### Minimum direct gap, volume per atom and density of crystals that contain tin

These 12 crystals that contain tin are listed with their minimum direct gap, volume per atom and density, which we calculated with BLYP in VASP 6.6.1. No calculation is needed for the mean atomic mass, since the formula fixes it.

| crystal | minimum direct gap (eV) | volume per atom (Å³) | mean atomic mass (u) | density (g/cm³) |
|---|---|---|---|---|
| Si3SnO8 (Immm) | 3.0 | 9.42 | 27.6 | 4.862 |
| Si2SnO6 (C222) | 3.0 | 16.89 | 30.1 | 2.960 |
| Sr2TiSnO6 (P4/mmm) | 2.8 | 13.46 | 43.8 | 5.402 |
| Sr2TiSnO6 (Pmm2) | 2.7 | 13.62 | 43.8 | 5.338 |
| SnSiO4 (F-43m) | 2.6 | 23.18 | 35.1 | 2.517 |
| Ba2TiSnO6 (P4/mmm) | 2.3 | 14.39 | 53.7 | 6.200 |
| TiSnPb2O6 (P4/mmm) | 2.1 | 13.73 | 67.7 | 8.185 |
| Ba2TiSnO6 (Pmm2) | 1.8 | 14.63 | 53.7 | 6.097 |
| TiGe2SnO6 (P4/mmm) | 1.8 | 12.95 | 40.8 | 5.229 |
| Ti3SnO8 (Immm) | 1.6 | 11.48 | 32.5 | 4.704 |
| SnPbO3 (cubic perovskite) | 1.6 | 14.50 | 74.8 | 8.566 |
| SnO2 (rutile) | 0.4 | 13.01 | 50.2 | 6.410 |

The highest density belongs to SnPbO3, at 8.566 g/cm³, and the lowest density to SnSiO4, at 2.517 g/cm³. Crystals with a higher density tend to have a higher mean atomic mass as well, though not in every case. Compare Si3SnO8 and SnSiO4. The density of Si3SnO8 is higher (4.862 g/cm³ against 2.517 g/cm³), but its mean atomic mass is lower (27.6 u against 35.1 u). The volume per atom decides it here. For SnSiO4 it is 23.18 Å³, for Si3SnO8 only 9.42 Å³. Since density is the mean atomic mass divided by that volume, SnSiO4 ends up less dense even though its atoms are heavier. For the 3 crystals that contain silicon, the mean density comes to 3.446 g/cm³. The others average 6.237 g/cm³.